The table lists the densities of states near the Fermi level of 12 crystals of two elements, calculated with WC in GPAW. All calculations use crystal structures relaxed previously with PBEsol. The column of mean atomic mass is derived from the formula alone and involves no calculation.

| crystal | structure | DOS within 0.2 eV of the Fermi level (states/eV per atom) | mean atomic mass (u) |
|---|---|---|---|
| SrBi | Cmcm | 0.742 | 148.30 |
| IrTe2 | Pnnm | 0.817 | 149.14 |
| RhO2 | rutile | 0.596 | 44.97 |
| TiB2 | P6/mmm | 0.125 | 23.16 |
| SiSn | Pmma | 0.141 | 73.40 |
| InSe | Pnma | 0.263 | 96.90 |
| Fe2Si | I4/mmm | 0.781 | 46.59 |
| NiGe | Pnma | 0.275 | 65.66 |
| Si7C | Cm | 0.068 | 26.08 |
| NaCd2 | cubic Laves | 0.338 | 82.60 |
| PtIr7 | Fmm2 | 1.238 | 192.58 |
| LaCu5 | P6/mmm | 0.656 | 76.11 |

PtIr7 has the highest density of states near the Fermi level, 1.238 states/eV per atom, while Si7C has the lowest, 0.068 states/eV per atom. Crystals with a higher mean atomic mass mostly have a higher density of states near the Fermi level as well. InSe departs from this pattern relative to Fe2Si. Its mean atomic mass is higher, 96.90 u against 46.59 u, while its density of states near the Fermi level is lower, 0.263 states/eV per atom against 0.781 states/eV per atom. SiSn and RhO2 also break the tendency: SiSn has the higher mean atomic mass (73.40 u against 44.97 u), yet its density of states near the Fermi level is lower (0.141 states/eV per atom against 0.596 states/eV per atom).